We calculated density of states near the Fermi level and work function for 9 films that contain silicon with LDA, using GPAW 26.7.0, and put the results in the table below. For the structures, we started from ones relaxed with PBEsol.

```
crystal	crystal structure	film	DOS within 0.2 eV of the Fermi level (states/eV per atom)	work function (eV)
PdPtSi(100)	I-4m2	10.1 Å	0.35	5.35
BeCo2Si(110)	Heusler	3.8 Å	0.92	5.21
CoSi2(111)	fluorite	12.3 Å	0.52	5.14
TiIrSi2(010)	P2_1/m	8.0 Å	0.62	5.00
TiNiSi2(100)	Pmmn	7.7 Å	0.55	4.82
CoNiSiGe(010)	Pmc2_1	11.6 Å	0.36	4.62
TiPdSi2(100)	Pmn2_1	9.8 Å	0.47	4.56
TaSi2(0001)	P6_422	8.7 Å	0.74	4.42
Si13Sn2C5(11-20)	–	8 Å, Sn at the surface	0.28	4.30
```

If you try to line up work function against density of states near the Fermi level here, no pattern really shows up. The range of work function runs from 4.30 eV for Si13Sn2C5(11-20) up to 5.35 eV for PdPtSi(100).